**Calculated electron affinity, minimum direct gap and ionisation energy for films with (11-20) faces**

Each row is one of 9 films with (11-20) faces. The columns give the electron affinity, minimum direct gap and ionisation energy. These are calculated values (PBEsol, PySCF). We did not relax the structures with the same method. The relaxation was done before, with PBE.

| crystal | crystal structure | film | electron affinity (eV) | minimum direct gap (eV) | ionisation energy (eV) |
|---|---|---|---|---|---|
| K5BrCl4(11-20) | R-3m | 9.1 Å | 1.64 | 3.998 | 5.634 |
| SnPb2TeS2(11-20) | P3m1 | 4.3 Å | 3.25 | 1.426 | 4.533 |
| CdTe(11-20) | wurtzite | 11.7 Å | 3.91 | 1.423 | 5.337 |
| GeSn2Te2Se(11-20) | P3m1 | 8.7 Å | 4.05 | 0.781 | 4.748 |
| AlBSbAs(11-20) | R3m | 3.9 Å | 4.09 | 1.311 | 5.356 |
| CdHgS2(11-20) | R3m | 4.2 Å | 4.09 | 1.691 | 5.784 |
| GeTe(11-20) | R3m | 16.9 Å | 4.13 | 0.690 | 4.801 |
| Al2SbAs(11-20) | R3m | 12.7 Å | 4.20 | 1.172 | 4.867 |
| Hg3TeSeS(11-20) | P3m1 | 8.9 Å | 4.48 | 0.713 | 5.196 |

GeTe(11-20) has the smallest minimum direct gap of all entries. K5BrCl4(11-20) has the largest minimum direct gap. As a rule, a larger electron affinity comes with a smaller minimum direct gap. There may be exceptions. Take CdHgS2(11-20) and CdTe(11-20). The electron affinity of CdHgS2(11-20) is larger (4.09 eV vs. 3.91 eV), but its minimum direct gap is larger (1.691 eV vs. 1.423 eV). This goes against the trend.